The table below holds calculated values of ionisation energy, electron affinity and band gap for 15 films that contain nitrogen. All of them come from optB88-vdW runs in CP2K. We take the crystal structures from an earlier relaxation with PBEsol.

```
crystal             crystal structure                     film  ionisation energy (eV)  electron affinity (eV)  band gap (eV)
Si3N4(0001)                    P6_3/m                    4.4 Å                   6.068                   4.840           1.23
ScGaN2(10-10)                    R-3m                    3.6 Å                   4.663                   3.779           0.88
Al3In2B5N10(11-20)                  –   7 Å, In at the surface                   4.351                   3.650           0.70
Ga2PN(11-20)                      R3m                    3.5 Å                   5.921                   3.554           2.37
Al3Ga2B5N10(11-20)                  –   7 Å, Ga at the surface                   5.469                   3.462           2.01
Sc2AlIn2N5(010)                  Imm2                    6.8 Å                   4.440                   3.453           0.99
YSc3InN5(010)                    Imm2                    6.9 Å                   3.998                   3.242           0.76
ScAlN2(11-20)                    R-3m                    9.1 Å                   4.079                   3.112           0.97
AlBN2(010)                         Cm                    6.8 Å                   4.843                   2.972           1.87
Y4InN5(010)                      Immm                    9.7 Å                   3.753                   2.920           0.83
K4TeC4S3N4(010)                     –  13 Å, Te at the surface                   5.643                   2.088           3.55
K4SeC4S3N4(010)                     –  13 Å, Se at the surface                   6.029                   2.053           3.98
KCSN(010)                           –   13 Å, S at the surface                   6.129                   2.025           4.10
Sc2Al3B5N10(11-20)                  –   7 Å, Sc at the surface                   3.591                   1.678           1.91
K4C4S3N4O(010)                      –   13 Å, O at the surface                   5.861                   1.676           4.18
```

Crystals with a higher ionisation energy mostly have a larger band gap as well. Compare ScGaN2(10-10) with Sc2Al3B5N10(11-20): ScGaN2(10-10) has the higher ionisation energy (4.663 eV versus 3.591 eV) but the smaller band gap (0.88 eV versus 1.91 eV). The mean ionisation energy is 5.915 eV for the 4 crystals that contain potassium and 4.652 eV for all others.